**Maximum shift of a host atom and density of states near the Fermi level of point defects in crystals that contain rhenium: calculated values**

The table lists the calculated maximum shift of a host atom and density of states near the Fermi level of 8 point defects in crystals that contain rhenium, obtained at the r2SCAN level with the unnamed plane-wave code.

| crystal | crystal structure | defect | max. shift of a host atom (Å) | DOS within 0.4 eV of the Fermi level (states/eV per atom) |
|---|---|---|---|---|
| Re2C | P6_3/mmc | C vacancy, cell of 23 atoms | 0.029 | 0.35 |
| HfRe2 | P6_3/mmc | Hf-on-Re antisite (site 2 of 2), cell of 36 atoms | 0.067 | 0.74 |
| ZrReSi | P-62m | H interstitial, cell of 28 atoms | 0.067 | 0.18 |
| TiReSi | P-62m | Ti vacancy, cell of 26 atoms | 0.150 | 0.47 |
| Re3MoO12 | P4/mmm | O vacancy (site 4 of 4), cell of 31 atoms | 0.163 | 0.25 |
| Re7B3 | P6_3mc | Re vacancy (site 3 of 3), cell of 39 atoms | 0.245 | 0.50 |
| ReMoO6 | P4mm | O vacancy (next to 1 Mo and 1 Re), cell of 31 atoms | 0.372 | 0.21 |
| Re | hcp | Re interstitial, cell of 49 atoms | 1.322 | 0.69 |

The maximum shift of a host atom ranged from 0.029 Å for the C vacancy in Re2C to 1.322 Å for the Re interstitial in Re. No clear link between the maximum shift of a host atom and the density of states near the Fermi level emerged from these values.